All values in the table are calculated. They cover the Poisson's ratio, lattice parameter a and basal-plane lattice thermal conductivity at 300 K of 9 crystals of space group R3m that contain phosphorus and come from PBEsol runs in VASP 6.6.1.

| crystal | Poisson's ratio | a (Å) | basal-plane lattice thermal conductivity at 300 K (W/(m K)) |
|---|---|---|---|
| Ga5Sb3P2 | 0.25 | 4.136 | 16.52 |
| AlTlAsP | 0.28 | 4.136 | 17.82 |
| Al4Sb3P | 0.28 | 4.237 | 22.04 |
| Al3In2As2P3 | 0.28 | 4.045 | 22.75 |
| AlGa2In2P5 | 0.27 | 3.973 | 32.31 |
| Al2GaIn2P5 | 0.28 | 3.977 | 33.56 |
| AlInP2 | 0.29 | 4.009 | 40.09 |
| Al5As3P2 | 0.27 | 3.957 | 47.23 |
| Al4As3P | 0.27 | 3.980 | 52.37 |

On the whole, the lattice parameter a is smaller where the basal-plane lattice thermal conductivity at 300 K is higher. Not every pair fits. AlInP2 has a basal-plane lattice thermal conductivity at 300 K of 40.09 W/(m K) and AlGa2In2P5 one of 32.31 W/(m K), yet the lattice parameter a of AlInP2 (4.009 Å) is larger than that of AlGa2In2P5 (3.973 Å). Of these crystals, Al4As3P has the highest basal-plane lattice thermal conductivity at 300 K, at 52.37 W/(m K), whilst Ga5Sb3P2 has the lowest basal-plane lattice thermal conductivity at 300 K, at 16.52 W/(m K).